Notes on crystals that contain iron: elastic constant C13 and Debye temperature

Below you find the elastic constant C13 and Debye temperature for 15 crystals that contain iron. The numbers are calculated values. We used PET-OMat-S in UPET. The mean atomic mass is listed for comparison. It is worked out from the formula alone.

| crystal | structure | mean atomic mass (u) | C13 (GPa) | elastic Debye temperature (K) |
|---|---|---|---|---|
| MnFePt6 | P4/mmm | 160.16 | 159.5 | 282.9 |
| FeRhBiAs | P3m1 | 110.66 | 63.2 | 217.5 |
| Fe6PdPt | P4/mmm | 79.57 | 116.5 | 269.0 |
| CeDyFe2Si2 | P4mm | 78.41 | 54.7 | 318.8 |
| FeCo2Pd | P-6m2 | 70.03 | 105.4 | 331.9 |
| Fe3Ge2 | P-6m2 | 62.56 | 54.8 | 398.0 |
| ZnFeCo2 | P4/mmm | 59.77 | 137.7 | 436.9 |
| FeCoNi2 | I-4m2 | 58.04 | 153.9 | 467.2 |
| Fe2CoNi | R-3m | 57.33 | 96.7 | 356.1 |
| MnFeCo2 | I-4m2 | 57.16 | 81.7 | 504.8 |
| MnFe2Co | P-6m2 | 56.39 | 106.7 | 566.5 |
| MnFe6Co | P4/mmm | 56.12 | 123.9 | 473.8 |
| V3Fe3Co2 | P-4m2 | 54.78 | 153.7 | 472.4 |
| MnFeP | P-62m | 47.25 | 137.4 | 560.4 |
| FeCoN2 | P-4m2 | 35.70 | 233.6 | 444.3 |

Crystals with a higher mean atomic mass tend to have a lower Debye temperature. The tendency does not always hold. For MnFeCo2 the mean atomic mass is 57.16 u, for FeCoN2 it is 35.70 u. The Debye temperature of MnFeCo2 is 504.8 K, which is higher than the 444.3 K of FeCoN2.